# Results for crystals of space group P-43m: Debye temperature and effective electron mass

For 7 crystals of space group P-43m we compute the Debye temperature and effective electron mass with LDA in Quantum ESPRESSO 7.5. The table gives the values.

```
crystal   elastic Debye temperature (K)  electron mass (mₑ)
Zn4Te3Se                            242               0.086
Zn4TeSe3                            266               0.087
Al4SbAs3                            356               0.150
Al4Sb3As                            307               0.169
Al4AsP3                             491               0.291
Al4As3P                             416               0.295
SiSn3C4                             558               0.480
```

The table shows a tendency for the effective electron mass to increase with the Debye temperature. A case that does not fit is the comparison of Al4SbAs3 (Debye temperature 356 K, effective electron mass 0.150 mₑ) with Al4Sb3As (Debye temperature 307 K, effective electron mass 0.169 mₑ), where the higher Debye temperature is accompanied by a smaller effective electron mass.